## Computed elastic constant C13, bulk modulus and elastic constant C33 for crystals of three elements

The elastic constant C13, bulk modulus and elastic constant C33 in this table rest on calculations with GFN1-xTB in tblite 0.8.0 and cover 11 crystals of three elements.

```
crystal          C13 (GPa)  bulk modulus (GPa)  C33 (GPa)
Al4GaP5 (I-4)         47.1                64.0      97.23
TaSi5C6 (P31m)       112.8               186.9     360.93
Si5PbC6 (P31m)        75.2               185.9     423.26
In3TlAs4 (P3m1)       32.8                49.1      88.10
TiSi4C5 (R3m)         96.0               192.3     354.05
In3As2P (P3m1)        41.9                57.5      90.67
Al5AsP4 (I-4)         53.6                69.6     101.82
Al2GaP3 (P3m1)        34.7                65.9     127.17
B6PN5 (P-62m)          3.5               120.6      17.75
LiMo3S6 (P-3m1)       32.2                55.6     107.66
B6As5N (P31m)         46.1               180.9     461.40
```

- TaSi5C6 shows the highest elastic constant C13 in the table, at 112.8 GPa, while B6PN5 shows the lowest elastic constant C13, at 3.5 GPa.
- The elastic constant C13 and the bulk modulus mostly rise together: a higher elastic constant C13 usually comes with a higher bulk modulus.
- Compared with B6PN5, In3As2P has a higher elastic constant C13 (41.9 GPa against 3.5 GPa) and still a bulk modulus that is lower (57.5 GPa against 120.6 GPa).
- Averaged over the 3 crystals that contain carbon, the elastic constant C13 is 94.7 GPa. The remaining crystals average 36.5 GPa.